This table brings together 7 point defects in crystals that contain oxygen and their maximum atomic spin moment and maximum gap near the Fermi level. The numbers come from B3LYP calculations run in the unnamed plane-wave code. The structures used here come from an earlier relaxation with PBE.

```
crystal,crystal structure,defect,max. spin moment of an atom (μB),max. gap near the Fermi level (eV)
ScInSiGeO7,P1,"P-doped, cell of 33 atoms",0.36,2.44
MgGeO3,C2/m,"Mg vacancy, cell of 29 atoms",0.62,2.82
ZrHfGe2O8,I-4,"Bi-doped, cell of 24 atoms",0.17,2.51
Ga3InO6,R3,"Ga vacancy (site 1 of 3), cell of 39 atoms",0.54,1.60
LuYAl2O6,Imm2,"Lu vacancy, cell of 39 atoms",0.67,5.09
NbVZnCdO7,P1,"Bi-doped, cell of 44 atoms",0.63,2.57
La2AlFeO6,R-3,"Fe-on-La antisite, cell of 40 atoms",4.01,3.08
```

A larger maximum atomic spin moment mostly goes with a larger maximum gap near the Fermi level here, although the trend is not strict. Not all crystals follow this pattern. The maximum atomic spin moment is larger for the Ga vacancy in Ga3InO6 (0.54 μB) than for Bi-doped ZrHfGe2O8 (0.17 μB), whereas the maximum gap near the Fermi level of the Ga vacancy in Ga3InO6 (1.60 eV) is smaller than that of Bi-doped ZrHfGe2O8 (2.51 eV). Looking down the maximum atomic spin moment column, the largest value belongs to the Fe-on-La antisite in La2AlFeO6 (4.01 μB) and the smallest to Bi-doped ZrHfGe2O8 (0.17 μB).